## Minimum direct gaps of crystals of space group Pnma

Here are 17 crystals of space group Pnma. The columns show minimum direct gaps. These are calculated values. The method is HSE06, and the program is VASP 6.6.1. A separate method was used for the structures. They were relaxed with PBE first. The mean atomic mass is not a calculated result. It follows from the formula.

| crystal | minimum direct gap (eV) | mean atomic mass (u) |
|---|---|---|
| BaF2 | 8.888 | 58.4 |
| MgF2 | 8.297 | 20.8 |
| ScAlO3 | 6.653 | 24.0 |
| MgCO3 | 6.643 | 16.9 |
| SrCO3 | 6.399 | 29.5 |
| CsAlH4 | 6.216 | 27.3 |
| LaScO3 | 5.830 | 46.4 |
| CsAlBr4 | 5.461 | 79.9 |
| GeF2 | 5.380 | 36.9 |
| SrZrO3 | 5.274 | 45.4 |
| YCoO3 | 3.151 | 39.2 |
| CsI3 | 2.852 | 128.4 |
| GeAs2S4 | 1.645 | 50.1 |
| PbAs2S4 | 1.558 | 69.3 |
| SnAs2S4 | 1.324 | 56.7 |
| AgTe | 0.811 | 117.7 |
| Ba2Sn | 0.356 | 131.1 |

Among these crystals, BaF2 has the largest minimum direct gap. Ba2Sn has the smallest one. The minimum direct gap and the mean atomic mass tend to move in opposite directions. A larger minimum direct gap usually comes with a lower mean atomic mass. BaF2 and GeF2 break this trend. BaF2 has the larger minimum direct gap of the two, 8.888 eV against 5.380 eV. Yet its mean atomic mass is higher: 58.4 u against 36.9 u. A further exception follows. For CsAlBr4, the minimum direct gap is 5.461 eV. For GeAs2S4, it is 1.645 eV. So CsAlBr4 has the larger minimum direct gap. But the mean atomic mass of CsAlBr4 is higher, at 79.9 u against 50.1 u for GeAs2S4. One element moves down its group in GeAs2S4 1.645 eV, SnAs2S4 1.324 eV, PbAs2S4 1.558 eV. The minimum direct gap rises at some steps and falls at others.